For 12 crystals of space group C2/m, the table gives volume per atom and density of states near the Fermi level. The values come from PBEsol calculations run in GPAW 26.7.0. Unlike the other columns, the mean atomic mass needs no calculation beyond the formula.

| crystal | mean atomic mass (u) | volume per atom (Å³) | DOS within 0.2 eV of the Fermi level (states/eV per atom) |
|---|---|---|---|
| KBaFe4As4 | 69.95 | 18.99 | 0.79 |
| Ta3W4 | 182.60 | 16.38 | 0.55 |
| Bi | 208.98 | 32.33 | 0.55 |
| Ta2W3 | 182.68 | 16.35 | 0.52 |
| Ga3Ge | 70.45 | 18.22 | 0.41 |
| PtAs2 | 114.97 | 18.15 | 0.35 |
| TiTa2W2C5 | 83.75 | 10.47 | 0.34 |
| In2Cu | 97.73 | 19.86 | 0.34 |
| Ta2NbMoC4 | 74.85 | 10.77 | 0.32 |
| Li2Au5 | 142.68 | 16.24 | 0.28 |
| Cu3Au2 | 116.92 | 13.92 | 0.27 |
| WSiGe | 94.85 | 14.17 | 0.17 |

The highest density of states near the Fermi level in the table belongs to KBaFe4As4, at 0.79 states/eV per atom, and the lowest to WSiGe, at 0.17 states/eV per atom. As a rule, the entries with a larger volume per atom are also those with a higher density of states near the Fermi level.

Compare In2Cu with Ta3W4. In2Cu has the larger volume per atom, 19.86 Å³ against 16.38 Å³, and still its density of states near the Fermi level of 0.34 states/eV per atom is lower than the 0.55 states/eV per atom of Ta3W4. Similar volumes per atom (16.38 Å³ for Ta3W4, 16.24 Å³ for Li2Au5) do not bring similar densities of states near the Fermi level here: 0.55 states/eV per atom against 0.28 states/eV per atom. These results say nothing about whether every crystal here can be made. Some are known only on paper.